For 10 films that contain nitrogen, the surface energy and mean nearest-neighbour distance were calculated with PET-OMat-S in UPET. The values are given below.

```
crystal,crystal structure,film,surface energy (J/m²),mean nearest-neighbour distance (Å)
CrMoCN(11-20),P3m1,7.0 Å,2.1,1.97
YScAlN3(100),C2/m,4.8 Å,2.0,2.03
Zr2Ti2CN3(11-20),R3m,6.3 Å,2.6,2.03
NbN(110),zinc blende,10.1 Å,0.7,2.04
Ta3CN2(010),Ama2,9.1 Å,3.0,2.05
Th2CoN3(100),Immm,3.5 Å,1.2,2.07
Zr2AlN3(001),I4/mmm,6.7 Å,1.3,2.08
MgZn2N2(10-11),P-3m1,5.1 Å,0.9,2.09
YSc2N3(10-10),P-3m1,8.4 Å,2.7,2.11
ZrHfTi2N2(100),Cmmm,3.5 Å,2.0,2.12
```

Mean nearest-neighbour distance: maximum for ZrHfTi2N2(100) (2.12 Å), minimum for CrMoCN(11-20) (1.97 Å). In this set, the mean nearest-neighbour distance and the surface energy appear unrelated.